The table below lists the minimum direct gap and volume per atom of 16 crystals of two elements, as calculated with optB86b-vdW in VASP 6.6.1.

```
crystal	structure	minimum direct gap (eV)	volume per atom (Å³)
HfO2	Pca2_1	4.575	11.046
BeS	zinc blende	5.680	14.421
BeS	P-3m1	4.741	15.729
BP	P-6m2	0.812	15.999
SiC	P6_3/mmc	1.614	16.256
LiCl	CsCl type	5.227	17.140
PtS2	CdI2 type	0.698	18.212
MoSe2	R3m	1.502	20.493
MoSe2	P6_3/mmc	1.423	20.507
Si2Ge	C2/m	1.067	21.353
RbF	rock salt	5.810	22.239
SnS2	P6_3mc	1.386	23.074
Sb2S3	P-3m1	0.408	24.756
Si5Sn3	Pm	0.323	25.347
ZnTe	P6_422	0.350	26.012
Sb2Te3	P-3m1	0.175	33.395
```

At the extremes of the table are Sb2Te3, whose volume per atom of 33.395 Å³ is the largest volume per atom listed, and HfO2, whose volume per atom of 11.046 Å³ is the smallest volume per atom. In general, the volume per atom decreases as the minimum direct gap increases, although the correspondence is not strict. RbF departs from this tendency. Its minimum direct gap is larger than that of BP (5.810 eV against 0.812 eV), yet its volume per atom is larger (22.239 Å³ against 15.999 Å³).